**Calculated distance to the site's neighbours, maximum gap near the Fermi level and substitution energy of phosphorus-doped crystals**

Using PBE in Quantum ESPRESSO 7.5, we calculated the distance to the site's neighbours, maximum gap near the Fermi level and substitution energy of 19 phosphorus-doped crystals, and the results are collected in the table below.

| crystal | crystal structure | defect | mean distance to neighbours (Å) | max. gap near the Fermi level (eV) | substitution energy (eV) |
|---|---|---|---|---|---|
| GaAlN2 | R3m | P-doped, cell of 28 atoms | 2.2252 | 2.09 | 2.523 |
| Al2GaN3 | P3m1 | P-doped, cell of 48 atoms | 2.1856 | 1.70 | 3.164 |
| Li3LaSeC | P3m1 | P-doped, cell of 24 atoms | 2.5555 | 1.49 | 1.759 |
| LiScS2 | R-3m | P-doped, cell of 28 atoms | 2.6208 | 1.28 | 3.033 |
| CdS | wurtzite | P-doped, +0.75% biaxial strain in the (0001) plane, cell of 36 atoms | 2.5318 | 0.90 | 2.352 |
| Bi2Te3 | – | P-doped, sheet, cell of 35 atoms | 3.0339 | 0.89 | 1.675 |
| Ti2Pt2SiGe | P-4m2 | P-doped, cell of 24 atoms | 2.5572 | 0.87 | 0.669 |
| Al2CS | R3m | P-doped, −2% biaxial strain in the (0001) plane, cell of 28 atoms | 2.2951 | 0.73 | -0.172 |
| MgZnO2 | P3m1 | P-doped, cell of 36 atoms | 2.3638 | 0.69 | 6.805 |
| Cd2SeS | P3m1 | P-doped, cell of 36 atoms | 2.5247 | 0.65 | 2.165 |
| Pb6Te5Se | C2/m | P-doped, cell of 24 atoms | 2.9848 | 0.55 | 1.506 |
| Cd4Se3S | P-43m | P-doped, cell of 32 atoms | 2.5266 | 0.50 | 2.072 |
| Si2PbC3 | Imm2 | P-doped, cell of 30 atoms | 1.8379 | 0.45 | 1.432 |
| Si7Ge5 | P3m1 | P-doped, cell of 36 atoms | 2.4002 | 0.39 | 0.481 |
| Cd4Te3Se | P3m1 | P-doped, cell of 32 atoms | 2.5393 | 0.36 | 1.487 |
| Pb2SeS | R-3m | P-doped, cell of 28 atoms | 2.9388 | 0.34 | 1.873 |
| SiC | R-3m | P-doped, cell of 28 atoms | 1.8584 | 0.33 | 0.848 |
| Cd4TeSe3 | P3m1 | P-doped, +2.4% biaxial strain in the (0001) plane, cell of 32 atoms | 2.5647 | 0.33 | 2.068 |
| PbS | I4/mmm | P-doped, −0.5% biaxial strain in the (001) plane, cell of 32 atoms | 2.9346 | 0.27 | 1.818 |

For distance to the site's neighbours, P-doped Bi2Te3 sits at the upper end of the table with 3.0339 Å and P-doped Si2PbC3 at the lower end with 1.8379 Å. There is no obvious pattern linking the maximum gap near the Fermi level to the distance to the site's neighbours in this set. The 4 crystals that contain carbon have a mean distance to the site's neighbours of 2.1367 Å, against 2.5955 Å for the rest. The defects here are neutral, and their energies refer to atoms exchanged with the pure elements.